For 13 crystals of space group R3c we calculated the lattice parameter a and elastic constant C33 with MACE-MPA-0+D3(BJ), using MACE 0.3.16, and the results are collected in the table below.

| crystal | a (Å) | C33 (GPa) |
|---|---|---|
| MgTiO3 | 5.0856 | 252.6 |
| ScAlO3 | 5.0747 | 243.7 |
| ScInO3 | 5.4389 | 242.9 |
| ScGaO3 | 5.1886 | 242.2 |
| GaInO3 | 5.2854 | 235.2 |
| HfZnO3 | 5.3278 | 224.8 |
| ZrZnO3 | 5.3633 | 216.6 |
| LiNbO3 | 5.1632 | 195.6 |
| LuGaO3 | 5.3237 | 186.8 |
| NaBiO3 | 5.7098 | 133.5 |
| NbCuS3 | 6.0893 | 111.6 |
| LiNbS3 | 6.1078 | 106.3 |
| NaNbS3 | 6.6185 | 66.7 |

The elastic constant C33 and the lattice parameter a broadly move in opposite directions: a higher elastic constant C33 usually comes with a smaller lattice parameter a. ScInO3 and LiNbO3 run against this tendency. Although the elastic constant C33 of ScInO3 is higher, 242.9 GPa as against 195.6 GPa, its lattice parameter a (5.4389 Å) is larger than that of LiNbO3 (5.1632 Å).

The highest elastic constant C33 in the table belongs to MgTiO3, at 252.6 GPa, while NaNbS3 has the lowest, at 66.7 GPa. The 3 crystals that contain sulfur have a mean elastic constant C33 of 94.9 GPa, compared with 217.4 GPa for the others. Along ScAlO3 243.7 GPa, ScGaO3 242.2 GPa, ScInO3 242.9 GPa, with only one element changing down its group, the elastic constant C33 shows no monotonic trend.